# Computed minimum direct gap, elastic constant C13 and minimum optical phonon frequency of crystals of space group R-3m

The minimum direct gap, elastic constant C13 and minimum optical phonon frequency of 9 crystals of space group R-3m were determined by PBEsol calculations in SIESTA 5.4.2 and are presented below.

\begin{tabular}{lrrr}
\hline
crystal & minimum direct gap (eV) & C13 (GPa) & min. optical phonon at Γ (cm⁻¹) \\
\hline
LiSbTe2 & 0.7 & 25.62 & 74 \\
Mg2TeSe & 1.3 & 30.27 & 75 \\
Ba2PI & 1.4 & 21.49 & 59 \\
GaCuS2 & 1.5 & 46.69 & 65 \\
Sc2In3N5 & 1.5 & 98.83 & 77 \\
YAlN2 & 2.0 & 96.98 & 180 \\
LiInO2 & 2.4 & 45.92 & 173 \\
LiAlO2 & 6.3 & 27.75 & 276 \\
BaSrF4 & 6.8 & 50.19 & 81 \\
\hline
\end{tabular}

Of all entries, LiAlO2 shows the highest minimum optical phonon frequency, 276 cm⁻¹, whereas the minimum optical phonon frequency of Ba2PI, 59 cm⁻¹, is the lowest. The minimum direct gap generally follows the minimum optical phonon frequency, being larger in crystals whose minimum optical phonon frequency is higher. A counterexample is given by LiSbTe2 and Ba2PI. With a minimum optical phonon frequency of 74 cm⁻¹, LiSbTe2 exceeds Ba2PI (59 cm⁻¹) in this respect, but its minimum direct gap, 0.7 eV, is smaller than the 1.4 eV found for Ba2PI. The mean minimum optical phonon frequency is 174 cm⁻¹ for the 3 crystals that contain lithium and 90 cm⁻¹ for all others.